Using VASP, we computed the defect formation energy, gap between filled and empty levels and maximum atomic spin moment of 6 point defects in crystals that contain cobalt at the PBE level. The results are listed in the table.

```json
[
  {"crystal": "CoAs3", "crystal structure": "Im-3", "defect": "Co interstitial, cell of 33 atoms", "defect formation energy (eV)": 1.377, "gap between filled and empty levels (eV)": 0.000, "max. spin moment of an atom (μB)": 0.505},
  {"crystal": "Zr4Co4BiSb3", "crystal structure": "P-43m", "defect": "Zr-on-Co antisite, cell of 24 atoms", "defect formation energy (eV)": 5.773, "gap between filled and empty levels (eV)": 0.070, "max. spin moment of an atom (μB)": 1.163},
  {"crystal": "Na5CoSO2", "crystal structure": "P4/mmm", "defect": "B interstitial, cell of 37 atoms", "defect formation energy (eV)": 2.104, "gap between filled and empty levels (eV)": 0.685, "max. spin moment of an atom (μB)": 1.756},
  {"crystal": "Ga2CoO4", "crystal structure": "spinel", "defect": "Li interstitial, cell of 29 atoms", "defect formation energy (eV)": 0.119, "gap between filled and empty levels (eV)": 0.000, "max. spin moment of an atom (μB)": 2.514},
  {"crystal": "MgCoO2", "crystal structure": "Pmn2_1", "defect": "Co-on-Mg antisite, cell of 32 atoms", "defect formation energy (eV)": 3.971, "gap between filled and empty levels (eV)": 0.331, "max. spin moment of an atom (μB)": 2.530},
  {"crystal": "ZnCoO3", "crystal structure": "R-3", "defect": "Co-on-Zn antisite, cell of 40 atoms", "defect formation energy (eV)": 0.868, "gap between filled and empty levels (eV)": 0.000, "max. spin moment of an atom (μB)": 2.594}
]
```

For the majority of entries, a crystal whose gap between filled and empty levels is larger than that of another also has a higher defect formation energy. This trend is not without exceptions. The B interstitial in Na5CoSO2 has a larger gap between filled and empty levels than the Zr-on-Co antisite in Zr4Co4BiSb3 (0.685 eV against 0.070 eV), yet its defect formation energy is lower (2.104 eV against 5.773 eV).

Defect energies are reported for neutral defects, taking the pure elements as the source and sink of exchanged atoms.